### Calculated maximum shift of a host atom and outward shift of the neighbours of point defects in crystals that contain gold

Each of the 8 point defects in crystals that contain gold in the table was calculated with EAM in LAMMPS 22 Jul 2025, and the columns give the resulting maximum shift of a host atom and outward shift of the neighbours.

| crystal | crystal structure | defect | max. shift of a host atom (Å) | mean outward shift of neighbours (Å) |
|---|---|---|---|---|
| AuPt3 | C2/c | Pt-on-Au antisite, cell of 32 atoms | 0.03 | -0.027 |
| Au | I4/mmm | Au vacancy, +1.6% biaxial strain in the (001) plane, cell of 26 atoms | 0.04 | -0.021 |
| Mg2Cu3Au | R-3m | Au-on-Cu antisite, −0.75% biaxial strain in the (0001) plane, cell of 24 atoms | 0.04 | 0.024 |
| AgAu | R-3m | Au-on-Ag antisite, cell of 32 atoms | 0.02 | -0.011 |
| Cu3Au5 | I4/mmm | Au-on-Cu antisite (next to 8 Au and 4 Cu), cell of 32 atoms | 0.04 | 0.041 |
| Ti6AgAu | Fm-3m | Ti vacancy, cell of 31 atoms | 0.06 | -0.035 |
| AgAu3 | C2/m | Ag vacancy, cell of 35 atoms | 0.08 | -0.050 |
| Ag2AuPd | Pmm2 | Ag vacancy (next to 6 Ag, 2 Au and 4 Pd), cell of 31 atoms | 0.07 | -0.043 |

The largest outward shift of the neighbours in the table belongs to the Au-on-Cu antisite in Cu3Au5 (0.041 Å), the smallest to the Ag vacancy in AgAu3 (-0.050 Å). Most crystals with a larger outward shift of the neighbours show a smaller maximum shift of a host atom, although the pattern is not strict. The Au-on-Cu antisite in Mg2Cu3Au has a larger outward shift of the neighbours than the Pt-on-Au antisite in AuPt3 (0.024 Å against -0.027 Å), yet its maximum shift of a host atom is larger: 0.04 Å against 0.03 Å. Likewise, the Au-on-Cu antisite in Cu3Au5 has a larger outward shift of the neighbours than the Au-on-Ag antisite in AgAu, with 0.041 Å against -0.011 Å, and yet the maximum shift of a host atom of the Au-on-Cu antisite in Cu3Au5, at 0.04 Å, is larger than the value of 0.02 Å for the Au-on-Ag antisite in AgAu. Averaged over the 4 crystals that contain silver, the outward shift of the neighbours is -0.035 Å, compared with 0.004 Å for the rest.